Poisson's ratio, volume per atom and shear modulus in a set of crystals of space group Pmmm

Using UPET with PET-OMat-S, we calculated the Poisson's ratio, volume per atom and shear modulus for 17 crystals of space group Pmmm. The table shows what came out.

| crystal | Poisson's ratio | volume per atom (Å³) | shear modulus (GPa) |
|---|---|---|---|
| CoPdPtW | 0.3102 | 14.3 | 105 |
| Ta3WO8 | 0.3401 | 12.2 | 79 |
| MnFeNiPd | 0.2396 | 13.0 | 57 |
| FeCo2Pd | 0.3425 | 12.3 | 52 |
| NiCuIrMo | 0.3629 | 13.2 | 73 |
| HfV3O8 | 0.2943 | 11.0 | 105 |
| Al4NiPtIrRu | 0.3060 | 13.4 | 85 |
| MnFeCo2 | 0.1239 | 10.6 | 110 |
| TaIrO4 | 0.3513 | 11.5 | 80 |
| FeNi5 | 0.2858 | 10.9 | 92 |
| TiCoRuMo | 0.4013 | 14.0 | 42 |
| VNi4Mo | 0.3104 | 11.9 | 91 |
| TiNbAl2 | 0.2947 | 16.5 | 60 |
| MnCo3 | 0.0878 | 10.8 | 118 |
| TiAlCoW | 0.3437 | 14.2 | 60 |
| Zr2NbMoB8 | 0.1878 | 9.7 | 200 |
| TaNbMo2 | 0.3749 | 16.9 | 59 |

As a rule of thumb for this table, the shear modulus is lower in crystals whose Poisson's ratio is higher. The tendency does not hold everywhere. Compare TaIrO4 and MnFeNiPd: the Poisson's ratio is 0.3513 for TaIrO4 and 0.2396 for MnFeNiPd, while the shear modulus is 80 GPa for TaIrO4 and 57 GPa for MnFeNiPd, so the shear modulus of TaIrO4 is higher. The highest Poisson's ratio belongs to TiCoRuMo (0.4013). The lowest Poisson's ratio belongs to MnCo3 (0.0878).